The table below lists 8 crystals of space group P-62m that contain lead with their density, elastic constant C33, Young's modulus and lattice parameter a. All of these values come from PET-OMat-S calculations run in UPET 0.3.1.

```
crystal   density (g/cm³)  C33 (GPa)  Young's modulus (GPa)  a (Å)
ThIrPb             14.611      178.6                  131.6   7.70
ThPtPb             14.118      151.1                   97.0   7.77
Li6CoPb2            5.068      148.3                   37.0   7.99
ThCoPb             12.381      146.7                  102.6   7.46
ThNiPb             12.077      138.6                   81.8   7.48
LiMg10Pb            2.743       56.0                   38.8   5.53
Mg10ZnPb            3.157       51.2                   32.0   5.47
Mg10InPb            3.325       49.2                   31.4   5.55
```

Of all the crystals here, ThIrPb has the highest Young's modulus, at 131.6 GPa, and Mg10InPb has the lowest, at 31.4 GPa. In general, a higher Young's modulus comes with a higher elastic constant C33 in this table, with some exceptions.

ThNiPb and Li6CoPb2 go against the trend. ThNiPb has the higher Young's modulus of the two (81.8 GPa versus 37.0 GPa), but its elastic constant C33 of 138.6 GPa is lower than the 148.3 GPa we get for Li6CoPb2. If we split the table, the 4 crystals that contain thorium average 103.2 GPa in Young's modulus, and the others average 34.8 GPa.